Computed surface energy and mean nearest-neighbour distance of selected films with (010) faces

For 13 films with (010) faces, the table reports the surface energy and mean nearest-neighbour distance, computed at the EAM level in LAMMPS.

| crystal | crystal structure | film | surface energy (J/m²) | mean nearest-neighbour distance (Å) |
|---|---|---|---|---|
| Ni2AgAu(010) | C2/m | 5.5 Å | 1.3 | 2.531 |
| CoCu3Ag(010) | Imm2 | 5.5 Å | 1.5 | 2.517 |
| Fe3Co(010) | Immm | 5.9 Å | 1.6 | 2.446 |
| Fe3Ni(010) | Cmmm | 3.9 Å | 1.6 | 2.430 |
| Fe3CoNiPd(010) | Amm2 | 7.4 Å | 1.7 | 2.503 |
| Fe3Co2(010) | Fmmm | 4.0 Å | 1.7 | 2.431 |
| Cu3AgPt2(010) | Amm2 | 3.7 Å | 1.9 | 2.595 |
| Fe3CoNiPt(010) | Amm2 | 5.6 Å | 2.1 | 2.481 |
| Ta2WMo(010) | Immm | 4.6 Å | 2.2 | 2.717 |
| TaWMo(010) | Fmm2 | 4.5 Å | 2.2 | 2.708 |
| ReW3(010) | Immm | 4.4 Å | 2.3 | 2.646 |
| TaW6(010) | Fmmm | 11.2 Å | 2.5 | 2.734 |
| W2Mo(010) | Cmmm | 19.1 Å | 2.7 | 2.735 |

W2Mo(010) shows the largest mean nearest-neighbour distance in the set, 2.735 Å, while Fe3Ni(010) shows the smallest, 2.430 Å. A higher surface energy goes, for most of the crystals, with a larger mean nearest-neighbour distance. Fe3Co2(010) and Ni2AgAu(010) run against the tendency: with a surface energy of 1.7 J/m² against 1.3 J/m², Fe3Co2(010) has the higher surface energy, whereas its mean nearest-neighbour distance, 2.431 Å against 2.531 Å, is smaller.